**Values of band gap, lattice parameter a and formation energy for crystals of space group R3**

The 9 crystals of space group R3 below are listed with their band gap, lattice parameter a and formation energy, computed by vdW-DF-cx in SIESTA 5.4.2.

```
crystal,band gap (eV),a (Å),formation energy (eV/atom)
Al3GaO6,4.5,4.87,-2.9004
TiAl3O6,0.0,4.91,-3.0830
Sc2GaInO6,3.0,5.33,-2.8818
InCuSn2O6,0.0,5.50,-1.4430
Sc2Br3Cl3,2.9,6.42,-2.4287
Sc2GaInS6,1.6,6.45,-1.4790
Co4SiGe3,0.0,6.47,-0.3090
Sc2GaInSe6,1.1,6.78,-1.1126
GaIn3Se6,0.0,6.89,-0.4974
```

GaIn3Se6 has the largest lattice parameter a in the table, 6.89 Å. The smallest is that of Al3GaO6, 4.87 Å. The table shows a broad positive relation between formation energy and lattice parameter a: a higher formation energy usually accompanies a larger lattice parameter a.

Counter to this, Al3GaO6 combines a higher formation energy than TiAl3O6 (-2.9004 eV/atom against -3.0830 eV/atom) with a smaller lattice parameter a (4.87 Å against 4.91 Å). For the 4 members that contain oxygen, the mean lattice parameter a is 5.15 Å. For all other members it is 6.60 Å. Replacing one element by the next heavier member of its group raises the lattice parameter a each time (Sc2GaInO6 5.33 Å, Sc2GaInS6 6.45 Å, Sc2GaInSe6 6.78 Å).